Crystals that contain arsenic: calculated formation energy and density

The table below lists the formation energy and density of 11 crystals that contain arsenic, which I calculated with PBEsol in VASP. The mean atomic mass was derived from the formula rather than from the runs.

```
crystal       structure  formation energy (eV/atom)  mean atomic mass (u)  density (g/cm³)
CdAgAsO4           Cmcm                       −1.03                 51.31            6.362
Au4Pb2SbAs2P         Cm                        0.06                150.49           10.174
Mn2AgPdAs2        P-4m2                       −0.01                 79.00            8.190
GaAs          rock salt                       −0.05                 72.32            6.432
TaWMo2As4         P-6m2                        0.46                107.05            8.788
Al3GaInAs5         Imm2                       −0.35                 64.01            4.454
SrRhAs         P6_3/mmc                       −0.79                 88.48            6.510
Al7As6P             R3m                       −0.45                 47.81            3.520
AlIn4Sb2As3          Cm                       −0.16                 95.45            5.379
WAs            wurtzite                        0.41                129.38           12.717
AlGa3As4N8         P3m1                       −0.02                 40.49            4.858
```

There was a general tendency for a higher mean atomic mass to go with a higher density. AlIn4Sb2As3 and Mn2AgPdAs2 did not fit this. The mean atomic mass of AlIn4Sb2As3 was higher (95.45 u against 79.00 u), but its density was lower, 5.379 g/cm³ against 8.190 g/cm³. Mn2AgPdAs2 had the lighter atoms, yet AlIn4Sb2As3 was less dense. The reason was the larger volume per atom of AlIn4Sb2As3, 29.470 Å³ compared with 16.017 Å³, since density is the mean atomic mass divided by the volume per atom. WAs had the highest density in the table (12.717 g/cm³), and Al7As6P had the lowest density (3.520 g/cm³). For the 4 crystals that contain aluminium, the density averaged 4.553 g/cm³, compared with 8.453 g/cm³ for the remaining ones.